The table lists the cohesive energy and estimated Vickers hardness of 9 crystals of two elements, calculated with r2SCAN in VASP 6.6.1.

| crystal | cohesive energy (eV/atom) | estimated Vickers hardness (GPa) |
|---|---|---|
| AlN (wurtzite) | 5.82 | 20.2 |
| AlN (R3m) | 5.81 | 20.3 |
| AlN (zinc blende) | 5.80 | 20.3 |
| BP (wurtzite) | 5.25 | 26.6 |
| BAs (zinc blende) | 4.63 | 20.7 |
| AlP (wurtzite) | 4.24 | 7.6 |
| GaP (wurtzite) | 3.63 | 8.7 |
| AlSb (wurtzite) | 3.32 | 4.8 |
| GaAs (wurtzite) | 3.30 | 7.1 |

- On the whole, the estimated Vickers hardness and the cohesive energy rise together: where the estimated Vickers hardness is higher, the cohesive energy is mostly higher too.
- The trend does not hold for BP and AlN (wurtzite). Although BP has the higher estimated Vickers hardness, 26.6 GPa compared with 20.2 GPa, its cohesive energy of 5.25 eV/atom is lower than that of AlN (wurtzite), 5.82 eV/atom.
- The estimated Vickers hardness of AlN (zinc blende) (20.3 GPa) is close to that of BAs (20.7 GPa). Their cohesive energy, however, differs clearly, at 5.80 eV/atom against 4.63 eV/atom.